## Crystals with the rock-salt structure and their calculated lattice parameter a, minimum direct gap and density

For 6 crystals with the rock-salt structure, the table reports lattice parameter a, minimum direct gap and density as obtained from calculations with r2SCAN+D4. These calculations were carried out in the unnamed code. Unlike the other columns, the mean atomic mass comes from the formula alone.

```
crystal   a (Å)  mean atomic mass (u)  minimum direct gap (eV)  density (g/cm³)
KCl      6.2690                    37                     5.87            2.010
MgO      4.1937                    20                     5.77            3.630
RbCl     6.5900                    60                     5.59            2.806
CsCl     6.9788                    84                     5.55            3.290
CaO      4.7839                    28                     4.57            3.402
GaN      4.2022                    42                     3.52            7.495
```

At 6.9788 Å, the lattice parameter a of CsCl is the largest in the set. At 4.1937 Å, that of MgO is the smallest. In most cases, a higher mean atomic mass goes with a larger lattice parameter a. A counterexample is found in GaN and KCl. With 42 u against 37 u, GaN has the higher mean atomic mass. With 4.2022 Å against 6.2690 Å, its lattice parameter a is still smaller than that of KCl. Crystals that contain chlorine number 3 in this table. Their mean lattice parameter a is 6.6126 Å, compared with 4.3933 Å for the others. A single element is replaced by the next one down its group in the series KCl 6.2690 Å, RbCl 6.5900 Å, CsCl 6.9788 Å. Each replacement raises the lattice parameter a.